Calculated mean nearest-neighbour distance and surface energy for films with (110) faces

For 9 films with (110) faces, the mean nearest-neighbour distance and surface energy were computed at the PET-OMat-S level in UPET and are listed here.

| crystal | crystal structure | film | mean nearest-neighbour distance (Å) | surface energy (J/m²) |
|---|---|---|---|---|
| Ti4CN3(110) | P4/mmm | 10.7 Å | 2.07 | 1.19 |
| ZnS(110) | zinc blende | 7.6 Å | 2.30 | 0.41 |
| FeCo2Si(110) | Heusler | 6.0 Å | 2.39 | 1.93 |
| Co2Ag(110) | I4/mmm | 7.5 Å | 2.44 | 1.51 |
| MnGaCo2(110) | Heusler | 4.0 Å | 2.45 | 2.00 |
| GaAs(110) | zinc blende | 12.2 Å | 2.47 | 0.55 |
| TiCo2Sn(110) | Heusler | 8.5 Å | 2.48 | 1.54 |
| ZnNi(110) | P4/mmm | 7.7 Å | 2.48 | 1.59 |
| LiMgAs(110) | half-Heusler | 6.6 Å | 2.63 | 0.66 |

No clear trend linked the surface energy to the mean nearest-neighbour distance in this set of crystals. Of the crystals in the table, MnGaCo2(110) had the highest surface energy (2.00 J/m²) and ZnS(110) the lowest surface energy (0.41 J/m²). The mean surface energy was 1.75 J/m² among the 4 crystals that contain cobalt and 0.88 J/m² among the rest.